For 7 crystals of space group I4mm, the density and mean nearest-neighbour distance were calculated with PET-OMat-S in UPET 0.3.1 and are given in the table.

```
crystal,density (g/cm³),mean nearest-neighbour distance (Å)
Cu2AuPdSn2,10.29,2.694
Li6VBr7Cl,3.49,2.657
Sn2Pb3Te3Se2,7.13,3.057
BaHfNiO4,7.68,2.095
KNa3Ga6,3.42,2.827
Ti3NbMoN5,6.65,2.118
ScIrSi3,6.49,2.457
```

- The density ranges from 3.42 g/cm³ for KNa3Ga6 to 10.29 g/cm³ for Cu2AuPdSn2.
- No clear trend links the mean nearest-neighbour distance to the density here.
- Although Cu2AuPdSn2 and Li6VBr7Cl are close in mean nearest-neighbour distance (2.694 Å against 2.657 Å), their densities are 10.29 g/cm³ and 3.49 g/cm³.